## Computed distance to the site's neighbours, substitution energy and change in volume per atom for point defects in crystals that contain sulfur

For 7 point defects in crystals that contain sulfur, we calculated the distance to the site's neighbours, substitution energy and change in volume per atom with SevenNet-0+D3(BJ), using SevenNet, and the results are collected in the table below.

\begin{tabular}{lrrrrr}
\hline
crystal & crystal structure & defect & mean distance to neighbours (Å) & substitution energy (eV) & change in volume (\%) \\
\hline
HfSeS & P3m1 & Ga-doped, cell of 24 atoms & 2.557 & 3.175 & -0.608 \\
HfS2 & CdI2 type & Cl-doped, cell of 27 atoms & 2.636 & -0.650 & -0.460 \\
ZrSnS4 & P3m1 & In-doped, cell of 24 atoms & 2.616 & 0.175 & 0.896 \\
IrS2 & Pnma & P-doped, cell of 48 atoms & 2.306 & -0.188 & -0.293 \\
Bi2Te2S & R-3m & Sb-doped, cell of 35 atoms & 2.984 & 0.286 & -0.388 \\
Hf3SeS5 & P3m1 & Zr-doped, cell of 36 atoms & 2.567 & 0.247 & 0.137 \\
SiS2 & P2\_1/c & In-doped, cell of 36 atoms & 2.467 & 1.076 & 1.311 \\
\hline
\end{tabular}

The data give no clear sign that the distance to the site's neighbours depends on the substitution energy in this set. The highest substitution energy in the table belongs to Ga-doped HfSeS (3.175 eV), and the lowest belongs to Cl-doped HfS2 (-0.650 eV). Each defect is taken as neutral, and its energy refers to exchange of atoms with the pure elements.